Calculated Poisson's ratio and elastic constant C33 of crystals that contain gallium

PET-MAD-S 1.6+D3(BJ) calculations in UPET give the Poisson's ratio and elastic constant C33 shown below for 17 crystals that contain gallium.

```
crystal	structure	Poisson's ratio	C33 (GPa)
Sc4GaN5	I4/mmm	0.192	406.48
GaBPN	P3m1	0.220	431.31
Ga3In3WO12	R3	0.361	335.21
Sc4GaN5	R3m	0.347	264.55
GaInS2	P6_3mc	0.262	42.51
Sc2GaN3	P-3m1	0.257	439.82
GaBAsN	P-6m2	0.269	26.10
AlGa3TlAs5	R3m	0.266	129.07
AlGaTe2	P3m1	0.228	27.88
Al3Ga3WO12	R3	0.302	332.48
Ga2SeS	P-6m2	0.251	42.75
AlGa4As5	R3m	0.245	138.07
AlGa4Sb5	R3m	0.269	101.39
GaInAg2S4	I-4	0.390	67.55
GaSb	wurtzite	0.247	115.86
AlGaInN3	P3m1	0.291	391.67
Ga2TeSe	P-6m2	0.245	24.46
```

In this set, the elastic constant C33 does not follow the Poisson's ratio in any clear way. Similar Poisson's ratio, different elastic constant C33: GaInS2 has 0.262 and 42.51 GPa, Sc2GaN3 has 0.257 and 439.82 GPa. GaInAg2S4 shows the highest Poisson's ratio here (0.390), while Sc4GaN5 (I4/mmm) shows the lowest (0.192). The 4 crystals that contain indium have a mean Poisson's ratio of 0.326, the others one of 0.257.